This report covers 11 crystals with the rock-salt structure. Their volume per atom, elastic constant C12 and Poisson's ratio were obtained from PBE calculations carried out with SIESTA 5.4.2.

```
crystal  volume per atom (Å³)  C12 (GPa)  Poisson's ratio
SnSe                     28.4      14.66           0.2537
ScSb                     25.6      24.26           0.2756
SnS                      25.4      15.06           0.2592
ScAs                     20.7      33.32           0.2407
ZrAs                     20.5      30.28           0.2783
ScP                      18.8      37.11           0.2332
TiAs                     17.8      34.73           0.2729
MoC                      10.5     171.31           0.2945
ZnO                      10.0     144.87           0.3077
GaN                       9.9     135.07           0.2074
AlN                       8.5     160.06           0.1548
```

- Most crystals with a higher elastic constant C12 show a smaller volume per atom, but this holds as a tendency rather than a rule.
- Compare MoC with GaN. Although MoC has a higher elastic constant C12 (171.31 GPa versus 135.07 GPa), its volume per atom is larger (10.5 Å³ versus 9.9 Å³).
- Moving one element down its group gives the series ScP 18.8 Å³, ScAs 20.7 Å³, ScSb 25.6 Å³, and the volume per atom increases at every step.